## Minimum optical phonon frequency, lattice parameter a, formation energy and elastic constant C12 of crystals with the Heusler structure

This table records the minimum optical phonon frequency, lattice parameter a, formation energy and elastic constant C12 obtained for 16 crystals with the Heusler structure. All values were calculated with SevenNet-l3i5 in SevenNet 0.13.0.

| crystal | min. optical phonon at Γ (cm⁻¹) | a (Å) | formation energy (eV/atom) | C12 (GPa) |
|---|---|---|---|---|
| CdAg2Ge | 74.9 | 6.7814 | 0.09 | 82.29 |
| ZnAg2Ge | 65.9 | 6.5740 | 0.11 | 83.62 |
| Zn2FeSi | 116.7 | 6.0968 | 0.24 | 101.61 |
| Cu2AgSn | 85.9 | 6.3754 | 0.05 | 104.90 |
| TlFeCo2 | 127.3 | 6.0479 | 0.32 | 108.26 |
| Cr2CoPb | 34.0 | 6.2502 | 0.61 | 113.65 |
| Ni2PdSn | 132.4 | 6.0976 | -0.23 | 145.91 |
| CdFe2Ru | 59.3 | 6.1742 | 0.34 | 150.20 |
| MnNi2Si | 136.7 | 5.6832 | -0.39 | 171.35 |
| FeNi2Si | 138.2 | 5.6845 | -0.32 | 173.14 |
| Ni2RuSn | 118.6 | 6.0474 | -0.01 | 193.55 |
| FeRu2Sn | 125.8 | 6.1807 | 0.03 | 210.86 |
| Fe2CoNi | 157.1 | 5.5609 | -0.07 | 212.02 |
| VNi2Si | 93.6 | 5.7019 | -0.36 | 220.61 |
| Co2ReGe | 90.9 | 5.8586 | 0.12 | 281.45 |
| Ni2ReSi | 112.0 | 5.8121 | 0.13 | 288.49 |

As a tendency, the elastic constant C12 was lower for crystals with a larger lattice parameter a. FeRu2Sn was an exception when compared with TlFeCo2. Its lattice parameter a was larger, 6.1807 Å against 6.0479 Å, and yet its elastic constant C12 was higher, 210.86 GPa against 108.26 GPa.

Co2ReGe and MnNi2Si formed a further exception: Co2ReGe had the larger lattice parameter a of the two (5.8586 Å against 5.6832 Å), yet its elastic constant C12 of 281.45 GPa was higher than the 171.35 GPa of MnNi2Si. Although TlFeCo2 and Ni2RuSn were nearly matched in lattice parameter a (6.0479 Å against 6.0474 Å), the elastic constant C12 came out at 108.26 GPa for TlFeCo2 and 193.55 GPa for Ni2RuSn. The 3 crystals that contain silver had a mean elastic constant C12 of 90.27 GPa, the others one of 182.39 GPa. Of all entries, the elastic constant C12 of Ni2ReSi was highest (288.49 GPa), and that of CdAg2Ge was lowest (82.29 GPa).